Calculated values of effective hole mass and band gap are reported here for 6 crystals of three elements. They were obtained with GPAW at the WC level. Prior to these calculations, the geometries were optimised with rev-vdW-DF2. The mean atomic mass requires no calculation, being determined by the composition of each crystal.

```
crystal,structure,hole mass (mₑ),band gap (eV),mean atomic mass (u)
GeSnSe2,Pmn2_1,0.22,0.419,87
ZnSnS2,P-6m2,1.26,1.048,62
Mo4Te7Se,Pm,2.04,0.641,113
Sc2Ge2Se5,P-3m1,0.70,0.714,70
CdSnCl4,C2/m,1.69,2.762,62
Ge2SeS,P2_1/m,0.47,0.864,64
```

Across the table, the band gap is largest for CdSnCl4 (2.762 eV) and smallest for GeSnSe2 (0.419 eV). On the whole, the mean atomic mass tends to be lower where the band gap is larger.

A comparison of Mo4Te7Se and GeSnSe2 runs against this tendency. Mo4Te7Se has the larger band gap of the two (0.641 eV against 0.419 eV), while its mean atomic mass (113 u) is higher than that of GeSnSe2 (87 u). Of the crystals listed, 3 contain germanium. Their band gap averages 0.666 eV, whereas the remaining crystals average 1.484 eV.